We calculate the shear modulus, bulk modulus and mean nearest-neighbour distance of 13 crystals of four elements with Stillinger-Weber in LAMMPS 22 Jul 2025 and collect the values in the table below. These results say nothing about whether every crystal here can actually be made. Some are known only from calculations.

```json
[
  {"crystal": "ZnCd3SeS3", "structure": "Amm2", "shear modulus (GPa)": 39.4, "bulk modulus (GPa)": 64.87, "mean nearest-neighbour distance (Å)": 2.45},
  {"crystal": "Zn7Te2Se2S3", "structure": "Imm2", "shear modulus (GPa)": 34.1, "bulk modulus (GPa)": 83.93, "mean nearest-neighbour distance (Å)": 2.43},
  {"crystal": "Zn8TeSe2S5", "structure": "Pm", "shear modulus (GPa)": 33.8, "bulk modulus (GPa)": 84.57, "mean nearest-neighbour distance (Å)": 2.39},
  {"crystal": "ZnCd2TeS2", "structure": "Imm2", "shear modulus (GPa)": 32.9, "bulk modulus (GPa)": 64.51, "mean nearest-neighbour distance (Å)": 2.51},
  {"crystal": "Cd6TeSe3S2", "structure": "Cm", "shear modulus (GPa)": 31.6, "bulk modulus (GPa)": 53.88, "mean nearest-neighbour distance (Å)": 2.58},
  {"crystal": "Zn6Te2SeS3", "structure": "Pmm2", "shear modulus (GPa)": 31.1, "bulk modulus (GPa)": 88.09, "mean nearest-neighbour distance (Å)": 2.44},
  {"crystal": "Cd4TeSeS2", "structure": "P-4m2", "shear modulus (GPa)": 30.5, "bulk modulus (GPa)": 53.13, "mean nearest-neighbour distance (Å)": 2.59},
  {"crystal": "ZnCd3TeSe3", "structure": "R3m", "shear modulus (GPa)": 28.8, "bulk modulus (GPa)": 55.19, "mean nearest-neighbour distance (Å)": 2.57},
  {"crystal": "Cd3HgTe3Se", "structure": "Cm", "shear modulus (GPa)": 20.2, "bulk modulus (GPa)": 44.90, "mean nearest-neighbour distance (Å)": 2.72},
  {"crystal": "CdHg3Te2Se2", "structure": "Pm", "shear modulus (GPa)": 18.1, "bulk modulus (GPa)": 46.65, "mean nearest-neighbour distance (Å)": 2.67},
  {"crystal": "Zn2CdHg3Te6", "structure": "P1", "shear modulus (GPa)": 17.1, "bulk modulus (GPa)": 45.66, "mean nearest-neighbour distance (Å)": 2.70},
  {"crystal": "Hg6Te3SeS2", "structure": "Cm", "shear modulus (GPa)": 16.7, "bulk modulus (GPa)": 49.99, "mean nearest-neighbour distance (Å)": 2.62},
  {"crystal": "CdHg4Te4S", "structure": "Cm", "shear modulus (GPa)": 16.1, "bulk modulus (GPa)": 46.67, "mean nearest-neighbour distance (Å)": 2.69}
]
```

- Zn8TeSe2S5 shows the smallest mean nearest-neighbour distance, 2.39 Å, and Cd3HgTe3Se the largest, 2.72 Å.
- The table shows a tendency for the bulk modulus to decrease as the mean nearest-neighbour distance increases.
- Compare Zn6Te2SeS3 with Zn7Te2Se2S3: Zn6Te2SeS3 has the larger mean nearest-neighbour distance (2.44 Å versus 2.43 Å) but the higher bulk modulus (88.09 GPa versus 83.93 GPa).